## Crystals of two elements and their calculated density of states near the Fermi level and Fermi velocity

For 8 crystals of two elements we calculated the density of states near the Fermi level and Fermi velocity with PW91 in FLEUR, and the table collects the results. We took the structures as relaxed with PBE and did not relax them again. Unlike the other columns, the mean atomic mass is fixed by the formula alone.

```
crystal,structure,mean atomic mass (u),DOS within 0.2 eV of the Fermi level (states/eV per atom),mean Fermi velocity (×10⁵ m/s)
BiSe,rock salt,144.0,0.75,9.4
YSe,rock salt,83.9,0.52,8.1
In2Pd,R3m,112.0,0.42,7.5
LaSe,rock salt,108.9,0.65,6.3
ScSe,rock salt,62.0,0.65,6.2
Fe2Ni,I4/mmm,56.8,0.80,3.6
NiRu,P4/mmm,79.9,1.42,3.5
NiCu,C2/m,61.1,1.08,2.4
```

- The density of states near the Fermi level spans from 0.42 states/eV per atom for In2Pd up to 1.42 states/eV per atom for NiRu.
- The Fermi velocity and the density of states near the Fermi level mostly pull in opposite directions here. Where the Fermi velocity is higher, the density of states near the Fermi level is usually lower.
- One pair that breaks the pattern is BiSe and In2Pd. The Fermi velocity of BiSe is 9.4 ×10⁵ m/s and that of In2Pd is 7.5 ×10⁵ m/s, yet the density of states near the Fermi level of BiSe, 0.75 states/eV per atom, is higher than the 0.42 states/eV per atom of In2Pd.